### Calculated defect formation energy and maximum shift of a host atom of point defects in crystals that contain indium

For 11 point defects in crystals that contain indium, the defect formation energy and maximum shift of a host atom were computed at the PBEsol level with Quantum ESPRESSO. The results are collected in the table.

\begin{tabular}{lrrrr}
\hline
crystal & crystal structure & defect & defect formation energy (eV) & max. shift of a host atom (Å) \\
\hline
LiHf2InRh4 & R-3m & Hf-on-Li antisite, cell of 32 atoms & -0.6 & 0.075 \\
Y2Sc2InN5 & R3m & Sc-on-Y antisite (site 2 of 2), cell of 30 atoms & -0.3 & 0.081 \\
InTlS2 & R-3m & S vacancy, cell of 27 atoms & 2.4 & 0.153 \\
GaIn3P4 & P-43m & In-on-P antisite, cell of 32 atoms & 2.7 & 0.213 \\
InTe & I4/mcm & In-on-Te antisite, cell of 32 atoms & 0.8 & 0.259 \\
Ga3InP4 & P-43m & Ga vacancy, cell of 31 atoms & 4.2 & 0.279 \\
YScInN3 & P3m1 & N interstitial, cell of 25 atoms & 2.6 & 0.633 \\
InN & rock salt & N interstitial, cell of 33 atoms & 2.6 & 0.639 \\
AlGaIn2N4 & Pm & Al interstitial, cell of 33 atoms & 4.1 & 0.973 \\
InP & wurtzite & P interstitial, cell of 37 atoms & 2.6 & 1.246 \\
InAlN2 & P3m1 & In interstitial, cell of 37 atoms & 8.2 & 1.393 \\
\hline
\end{tabular}

Crystals with a higher defect formation energy tend to have a larger maximum shift of a host atom as well. An exception is formed by the Ga vacancy in Ga3InP4 and the P interstitial in InP: the defect formation energy of the Ga vacancy in Ga3InP4 (4.2 eV) is higher than that of the P interstitial in InP (2.6 eV), yet its maximum shift of a host atom (0.279 Å) is smaller than that of the P interstitial in InP (1.246 Å). For the defect energies, neutral defects and exchange of atoms with the pure elements are assumed.